For 10 films that contain germanium, the table gives electron affinity and surface energy as calculated with PBE in CP2K.

```
crystal           crystal structure    film  electron affinity (eV)  surface energy (J/m²)
GeSnO4(001)                  P2_1/c   9.9 Å                    7.09                    1.3
SiGeO4(010)                    Cmmm   6.1 Å                    5.91                    0.7
Ge3N4(0001)                  P6_3/m   7.8 Å                    5.30                    1.9
SiGe2C(11-20)                  P3m1   7.2 Å                    4.62                    0.7
TiGe2O6(001)                     C2  11.7 Å                    4.31                    0.4
Si3GeSnC3(11-20)               P3m1   6.8 Å                    4.21                    0.8
Ge5Te3SeS(010)                   Cm   6.2 Å                    4.16                    0.3
YAuGe(11-20)                 P6_3mc   9.0 Å                    3.94                    1.3
ZrGeO4(001)                  I4_1/a  10.5 Å                    3.92                    0.9
Na2ZnGeO4(010)                 C2/m   4.5 Å                    3.35                    1.0
```

The surface energy does not follow the electron affinity in any clear way here. GeSnO4(001) has the largest electron affinity, 7.09 eV, and Na2ZnGeO4(010) the smallest, 3.35 eV.